Work function and maximum atomic spin moment for a set of films that contain iron

This table gives the work function and maximum atomic spin moment for 11 films that contain iron. The values come from calculations with PW91, done in VASP. All structures had first been relaxed with PBE.

\begin{tabular}{lrrrr}
\hline
crystal & crystal structure & film & work function (eV) & max. spin moment of an atom (μB) \\
\hline
FeCl2(100) & rutile & 14.9 Å & 5.9 & 3.5 \\
Fe3Co2Pt(010) & Cmmm & 17.5 Å & 4.6 & 3.0 \\
FeNi(11-20) & R-3m & 8.8 Å & 4.3 & 2.9 \\
Fe2Co5(100) & – & 8 Å, Fe at the surface & 4.3 & 2.9 \\
Fe3Pt(111) & Cu3Au type & 8.6 Å & 4.9 & 2.8 \\
Fe2Ni(001) & I4/mmm & 5.5 Å & 4.7 & 2.8 \\
FeCo(010) & P2\_1/m & 16.0 Å & 4.8 & 2.7 \\
Fe3C(100) & – & 8 Å, Fe at the surface & 4.2 & 2.7 \\
FeCo5Ru(100) & – & 8 Å, Ru at the surface & 4.6 & 2.6 \\
Fe3Si(111) & Cu3Au type & 8.3 Å & 4.8 & 2.2 \\
FeB(001) & Pnma & 8.0 Å & 4.8 & 1.9 \\
\hline
\end{tabular}

The work function does not follow the maximum atomic spin moment in any clear way in this table. The maximum atomic spin moment is largest for FeCl2(100), with 3.5 μB. It is smallest for FeB(001), with 1.9 μB.